The minimum optical phonon frequency and shear modulus of 14 crystals of space group P4/mmm were determined by PBE calculations in CP2K and are presented below.

| crystal | min. optical phonon at Γ (cm⁻¹) | shear modulus (GPa) |
|---|---|---|
| AlTlSeS | -204.6 | 15 |
| CaZrSeO2 | -188.0 | 57 |
| Sr2NbSbO6 | -169.5 | 45 |
| Ge4Se3S | -127.0 | 45 |
| Ti2InS4I | -93.5 | 13 |
| Pb2SeS | -38.5 | 29 |
| ZrZn2Al | 70.3 | 67 |
| GaCd2Ni3 | 85.0 | 41 |
| AgAu | 91.9 | 30 |
| ScAlN2 | 142.0 | 169 |
| Al2NiRu | 167.9 | 101 |
| NiW | 171.1 | 104 |
| ZrTaC2 | 191.7 | 206 |
| TaVC2 | 200.0 | 214 |

The highest minimum optical phonon frequency in the table, 200.0 cm⁻¹, belongs to TaVC2, and the lowest, -204.6 cm⁻¹, to AlTlSeS. The shear modulus generally follows the minimum optical phonon frequency, being higher in crystals whose minimum optical phonon frequency is higher. One departure from the trend concerns Pb2SeS and CaZrSeO2: the minimum optical phonon frequency of Pb2SeS is higher (-38.5 cm⁻¹ versus -188.0 cm⁻¹), yet its shear modulus (29 GPa) is lower than that of CaZrSeO2 (57 GPa). Averaged over the 4 crystals that contain selenium, the minimum optical phonon frequency is -139.5 cm⁻¹. The other crystals average 85.7 cm⁻¹.

The table reports phonon frequencies, with negative values standing for imaginary ones. Such frequencies indicate an instability of the structure in the form considered. Calculations of this kind do not establish whether all of these crystals can be synthesised, and some of them exist only as hypothetical structures.